For 11 nitrogen-doped crystals, I ran PBEsol calculations in Quantum ESPRESSO 7.5 and collected the substitution energy and density of states near the Fermi level in the table below.

```
crystal,crystal structure,defect,substitution energy (eV),DOS within 0.4 eV of the Fermi level (states/eV per atom)
Sr2Sc2As2C,P-6m2,"N-doped, cell of 28 atoms",-2.942,0.379
ZrHfC2,R-3m,"N-doped, cell of 28 atoms",-2.421,0.154
Hf8C5,R-3m,"N-doped, cell of 26 atoms",-2.267,0.368
Si3Ge2C,P3m1,"N-doped, +2.25% biaxial strain in the (0001) plane, cell of 24 atoms",-2.123,0.132
TiMoC2,R-3m,"N-doped, cell of 28 atoms",-1.421,0.340
NbC,I4/mmm,"N-doped, +1.6% biaxial strain in the (001) plane, cell of 32 atoms",-1.354,0.366
TaC,rock salt,"N-doped, cell of 32 atoms",-1.126,0.294
Nb2CS,P6_3/mmc,"N-doped, cell of 32 atoms",-0.557,0.468
Ti5S8,C2/m,"N-doped, cell of 26 atoms",0.697,0.506
Sr3Hf2TaO9,P4/mmm,"N-doped, cell of 30 atoms",2.277,0.108
BaSrNb2O6,Fm-3m,"N-doped, cell of 30 atoms",2.437,0.222
```

For this set, knowing the density of states near the Fermi level tells you little about the substitution energy. The mean density of states near the Fermi level is 0.210 states/eV per atom among the 3 crystals that contain hafnium and 0.338 states/eV per atom among the others. N-doped Ti5S8 has the highest density of states near the Fermi level in the table at 0.506 states/eV per atom, and N-doped Sr3Hf2TaO9 the lowest density of states near the Fermi level at 0.108 states/eV per atom. The defect energies are for neutral defects, with atoms exchanged against the pure elements.